# Band gap and electron affinity of films with (11-20) faces from calculation

The table below lists 10 films with (11-20) faces together with their band gap and electron affinity, all of which were calculated with PBE+D3 in SIESTA. Before these calculations, the crystal structures had been relaxed with a different method, namely PBEsol.

```
crystal           crystal structure   film  band gap (eV)  electron affinity (eV)
AlBN2(11-20)                    R3m  8.5 Å            2.4                     2.6
Ga5AsP4(11-20)                  R3m  3.9 Å            1.8                     3.6
ZnGeN2(11-20)                   R3m  4.8 Å            0.6                     4.9
MgZn3HgS5(11-20)                R3m  5.8 Å            2.4                     3.4
ZnHgTeSe(11-20)                P3m1  4.3 Å            2.4                     3.3
ZnHgO2(11-20)                  P3m1  5.0 Å            1.6                     4.2
MgGeN2(11-20)                  P3m1  4.8 Å            0.8                     4.2
MgZn2CdO4(11-20)               P3m1  6.6 Å            1.6                     4.0
AlGaO3(11-20)                   R3c  7.3 Å            2.3                     4.7
Hg2TeSe(11-20)                  R3m  4.5 Å            1.7                     3.4
```

A general trend links the two properties, in that a larger band gap usually comes with a smaller electron affinity. AlGaO3(11-20) and MgZn2CdO4(11-20) run against this tendency. AlGaO3(11-20) has the larger band gap (2.3 eV against 1.6 eV), while its electron affinity of 4.7 eV is larger than the 4.0 eV of MgZn2CdO4(11-20).